The table below gives the Young's modulus and elastic constant C11 of 11 crystals that contain arsenic. All values were obtained from MACE-MPA-0+D3(BJ) calculations carried out in MACE 0.3.16.

| crystal | structure | Young's modulus (GPa) | C11 (GPa) |
|---|---|---|---|
| SbAsI3Cl3 | P3 | 11 | 14 |
| GaIn3Bi2As2 | P-4m2 | 42 | 73 |
| Sb3AsTe4Se2 | R3m | 50 | 73 |
| In5SbAs2P2 | R3m | 54 | 92 |
| In4As2PN | I-4 | 70 | 95 |
| Al5SbAs4 | R3m | 86 | 133 |
| AlAs | wurtzite | 88 | 134 |
| GaAlAs2 | P-4m2 | 93 | 139 |
| AlGa2As3 | P3m1 | 95 | 138 |
| BAs | zinc blende | 207 | 256 |
| NbAs | I4_1md | 279 | 402 |

Crystals with a higher Young's modulus generally have a higher elastic constant C11 as well. This tendency is not without exceptions. AlGa2As3 has a higher Young's modulus than GaAlAs2 (95 GPa against 93 GPa), yet its elastic constant C11 is lower (138 GPa against 139 GPa). Values of the elastic constant C11 range from 14 GPa for SbAsI3Cl3 to 402 GPa for NbAs.

These calculations cannot establish whether every crystal considered here can actually be synthesised. Some are known only as hypothetical structures.